The table below lists the maximum shift of a host atom and outward shift of the neighbours of 15 point defects in crystals that contain oxygen, calculated with rigid-ion Morse in LAMMPS.

| crystal | crystal structure | defect | max. shift of a host atom (Å) | mean outward shift of neighbours (Å) |
|---|---|---|---|---|
| MgZnO2 | R-3m | Zn-on-Mg antisite, −1.6% biaxial strain in the (0001) plane, cell of 28 atoms | 0.016 | 0.0 |
| MgZn2O3 | Cmc2_1 | Zn-on-Mg antisite, cell of 24 atoms | 0.029 | 0.0 |
| SiGe2SnO8 | C2/m | Si-on-Ge antisite, cell of 36 atoms | 0.065 | 0.0 |
| MgNi4O5 | R-3m | Mg-on-Ni antisite (site 2 of 2), cell of 40 atoms | 0.009 | 0.0 |
| ZrTiO4 | Pnc2 | Ti-on-Zr antisite, cell of 24 atoms | 0.148 | -0.1 |
| Sr2ZrTiO6 | I4/m | Ti-on-Zr antisite, cell of 40 atoms | 0.204 | -0.1 |
| MgZn3O4 | Pm | Zn-on-Mg antisite, cell of 32 atoms | 0.026 | 0.0 |
| Si2GeSnO8 | Pmmm | Ge-on-Si antisite (site 2 of 2), cell of 36 atoms | 0.049 | 0.0 |
| ScFeO3 | R3c | Fe-on-Sc antisite, cell of 40 atoms | 0.060 | 0.0 |
| Mg2ZnO3 | C2/m | Zn-on-Mg antisite, −1% biaxial strain in the (11-20) plane, cell of 24 atoms | 0.013 | 0.0 |
| Si3GeO8 | C2/m | Ge-on-Si antisite (site 2 of 2), cell of 36 atoms | 0.048 | 0.0 |
| GeSn3O8 | P2/m | Ge-on-Sn antisite (site 1 of 2), cell of 24 atoms | 0.114 | -0.1 |
| SiGeO4 | Cmmm | Si-on-Ge antisite, −2.25% biaxial strain in the (001) plane, cell of 24 atoms | 0.038 | 0.0 |
| Mg6ZnO7 | C2/m | Zn-on-Mg antisite (site 2 of 3), cell of 42 atoms | 0.017 | 0.0 |
| Mg3Zn4O7 | R3m | Mg-on-Zn antisite (site 4 of 4), cell of 42 atoms | 0.023 | 0.0 |

As a rule, the maximum shift of a host atom tends to be smaller where the outward shift of the neighbours is larger.